Values: maximum atomic spin moment and degree of spin polarisation near the Fermi level of 12 crystals that contain selenium, obtained from PBE calculations run in GPAW. Before these calculations, the structures were relaxed using rev-vdW-DF2.

| crystal | max. spin moment of an atom (μB) | degree of spin polarisation (%) |
|---|---|---|
| ZnFeSe2 (P-4m2) | 3.121 | 84.31 |
| FeSbSe4 (P-6m2) | 2.000 | 23.40 |
| TaFeSe4 (P-6m2) | 1.683 | 12.68 |
| FeNiSe2 (P-4m2) | 1.477 | 54.80 |
| NbFeTe2Se2 (P2/m) | 1.258 | 34.93 |
| VMoSe4 (P-6m2) | 0.858 | 30.90 |
| NbFeSe2S2 (P2/m) | 0.846 | 58.44 |
| ReSnSe4 (P-3m1) | 0.837 | 57.64 |
| VTeSe (P-6m2) | 0.836 | 27.24 |
| VWTe3Se (P3m1) | 0.827 | 44.14 |
| VWTe2Se2 (P-6m2) | 0.677 | 13.74 |
| Cr2TeSe (P4mm) | 0.282 | 42.83 |

Sorting by maximum atomic spin moment gives no clear order in degree of spin polarisation near the Fermi level. The maximum atomic spin moment ranges from 0.282 μB for Cr2TeSe to 3.121 μB for ZnFeSe2.